Films with (10-10) faces and their calculated mean nearest-neighbour distance and surface energy

The table lists the mean nearest-neighbour distance and surface energy of 17 films with (10-10) faces, calculated with MEAM in LAMMPS.

```
crystal       crystal structure    film  mean nearest-neighbour distance (Å)  surface energy (J/m²)
NiPd(10-10)               P-3m1   7.0 Å                                2.500                   1.28
AlN(10-10)             wurtzite   5.4 Å                                1.871                   1.60
Al(10-10)              P6_3/mmc   9.9 Å                                2.811                   0.65
Y(10-10)                    hcp  12.5 Å                                3.578                   1.59
Zr(10-10)                   hcp  11.0 Å                                3.141                   2.16
CaMg2(10-10)           P6_3/mmc   5.4 Å                                3.175                   0.67
Ni2Pd(10-10)          CdI2 type   6.9 Å                                2.473                   1.64
NiCu(10-10)                R-3m   6.4 Å                                2.466                   1.58
CoPd(10-10)               P-3m1   4.5 Å                                2.497                   1.70
CoPt(10-10)                R-3m   3.9 Å                                2.511                   2.10
CoCu(10-10)               P-3m1   4.3 Å                                2.429                   1.59
Cu5Pt(10-10)              P-3m1   9.1 Å                                2.509                   1.40
FePd(10-10)           NiAs type   6.9 Å                                2.636                   1.83
Co(10-10)                   hcp  10.8 Å                                2.465                   2.12
NiPt(10-10)                R-3m   6.2 Å                                2.524                   1.87
LiMg2(10-10)                R32   9.5 Å                                2.954                   0.67
NiPd5(10-10)              P-3m1   4.8 Å                                2.573                   1.54
```

In this set, mean nearest-neighbour distance and surface energy do not appear to be related in any clear way. The surface energy ranges from 0.65 J/m² for Al(10-10) to 2.16 J/m² for Zr(10-10).